Aluminium interstitials compared by density of states near the Fermi level and maximum shift of a host atom

This entry collects the density of states near the Fermi level and maximum shift of a host atom of 7 aluminium interstitials. All values come from r2SCAN calculations run in the unnamed plane-wave code.

| crystal | crystal structure | defect | DOS within 0.4 eV of the Fermi level (states/eV per atom) | max. shift of a host atom (Å) |
|---|---|---|---|---|
| Al4CoIr2 | R-3m | Al interstitial, cell of 29 atoms | 0.418 | 0.19 |
| Mg2AlIn | P2/m | Al interstitial, cell of 33 atoms | 0.363 | 0.84 |
| LaYAl6 | P-6m2 | Al interstitial, cell of 49 atoms | 0.281 | 0.40 |
| MgAl2Cu | Cmcm | Al interstitial, cell of 33 atoms | 0.239 | 2.63 |
| AlAs | NiAs type | Al interstitial, cell of 73 atoms | 0.115 | 0.36 |
| AlCd2AgTe4 | Pmm2 | Al interstitial, cell of 33 atoms | 0.113 | 0.66 |
| Sr4AlMoO8 | Cmmm | Al interstitial, cell of 29 atoms | 0.086 | 0.53 |

No consistent pattern links the density of states near the Fermi level to the maximum shift of a host atom among these crystals. The largest maximum shift of a host atom in the set belongs to the Al interstitial in MgAl2Cu (2.63 Å), and the smallest belongs to the Al interstitial in Al4CoIr2 (0.19 Å).